# Calculated change in volume per atom, distance to the site's neighbours and substitution energy of point defects in crystals that contain selenium

The following values of change in volume per atom, distance to the site's neighbours and substitution energy were computed for 8 point defects in crystals that contain selenium. All calculations were performed with SevenNet-l3i5 in SevenNet.

```json
[
  {"crystal": "LaCuSeO", "crystal structure": "P4/nmm", "defect": "Zr-doped, cell of 32 atoms", "change in volume (%)": -2.877, "mean distance to neighbours (Å)": 2.09, "substitution energy (eV)": 1.57},
  {"crystal": "GaCuHg2Se4", "crystal structure": "I-4", "defect": "Ni-doped, cell of 40 atoms", "change in volume (%)": -1.283, "mean distance to neighbours (Å)": 2.32, "substitution energy (eV)": 1.72},
  {"crystal": "Hg2SeS", "crystal structure": "P3m1", "defect": "Al-doped, cell of 32 atoms", "change in volume (%)": -1.431, "mean distance to neighbours (Å)": 2.42, "substitution energy (eV)": -1.69},
  {"crystal": "InTlSe2", "crystal structure": "I4/mcm", "defect": "Sn-doped, cell of 32 atoms", "change in volume (%)": 0.672, "mean distance to neighbours (Å)": 2.61, "substitution energy (eV)": 0.53},
  {"crystal": "InAgSe2", "crystal structure": "I-42d", "defect": "Mg-doped, cell of 32 atoms", "change in volume (%)": 0.578, "mean distance to neighbours (Å)": 2.66, "substitution energy (eV)": -1.81},
  {"crystal": "GaCuSe2", "crystal structure": "I-42d", "defect": "Tl-doped, cell of 32 atoms", "change in volume (%)": 2.049, "mean distance to neighbours (Å)": 2.70, "substitution energy (eV)": 1.15},
  {"crystal": "Sn3Pb4Se5S2", "crystal structure": "Imm2", "defect": "Bi-doped, cell of 28 atoms", "change in volume (%)": 0.716, "mean distance to neighbours (Å)": 3.01, "substitution energy (eV)": 0.37},
  {"crystal": "MgSn2Se2S", "crystal structure": "P-3m1", "defect": "Cl-doped, cell of 24 atoms", "change in volume (%)": 1.561, "mean distance to neighbours (Å)": 3.05, "substitution energy (eV)": -0.29}
]
```

A tendency can be seen in the table: where the change in volume per atom is larger, the distance to the site's neighbours is usually larger too. Exceptions do occur. For Ni-doped GaCuHg2Se4, a change in volume per atom of −1.283 % is found together with a distance to the site's neighbours of 2.32 Å, and for Al-doped Hg2SeS, a change in volume per atom of −1.431 % together with a distance to the site's neighbours of 2.42 Å. Thus Ni-doped GaCuHg2Se4 has the larger change in volume per atom, but its distance to the site's neighbours is smaller. The largest change in volume per atom in the table is found for Tl-doped GaCuSe2, at 2.049 %, and the smallest change in volume per atom for Zr-doped LaCuSeO, at −2.877 %.

The defects are neutral, and their energies are given for atoms exchanged with the pure elements.